A comparison of change in volume per atom and distance to the site's neighbours in point defects in crystals that contain mercury

The table below lists the change in volume per atom and distance to the site's neighbours of 16 point defects in crystals that contain mercury, calculated with PBEsol in VASP.

```
crystal      crystal structure                                           defect  change in volume (%)  mean distance to neighbours (Å)
CdHg2Te3                  Imm2                       Zn-doped, cell of 30 atoms                  −1.4                            2.654
HgTe               zinc blende                       Au-doped, cell of 32 atoms                  −1.3                            2.690
Cd2HgTe2Se                P3m1                       Mn-doped, cell of 24 atoms                  −1.3                            2.624
HgCdTe2                   P3m1                       Au-doped, cell of 36 atoms                  −1.1                            2.700
Cu2HgBr4                 I-42m                       Ag-doped, cell of 35 atoms                  −1.1                            2.635
Li4HgP2                   R-3m                       Mg-doped, cell of 28 atoms                  −0.6                            2.699
Hg8Te7Se                  Pmm2                                         12.5% Al                  −0.4                            2.697
Mg2Cd2HgTe5                R3m                                           25% Sb                   0.0                            3.066
Mg2HgSeS2                 P3m1                       Sb-doped, cell of 24 atoms                   1.0                            2.707
CdHgSeS                   P3m1                       Te-doped, cell of 36 atoms                   1.1                            2.771
ZnHgSeS                     Cm  25% Au, −3% biaxial strain in the (10-10) plane                   1.2                            2.500
Hg5TeS4                  I-4m2                                           25% As                   1.3                            2.596
Cd5HgS6                     Pm                       In-doped, cell of 24 atoms                   1.4                            2.517
MgHgSe2                 P6_3mc                       Te-doped, cell of 32 atoms                   1.4                            2.748
ZnHg3Te4                 P-43m                        I-doped, cell of 32 atoms                   1.8                            3.065
Zn3Hg3SeS5                P3m1                       In-doped, cell of 36 atoms                   2.4                            2.596
```

The data do not indicate a systematic dependence of the change in volume per atom on the distance to the site's neighbours.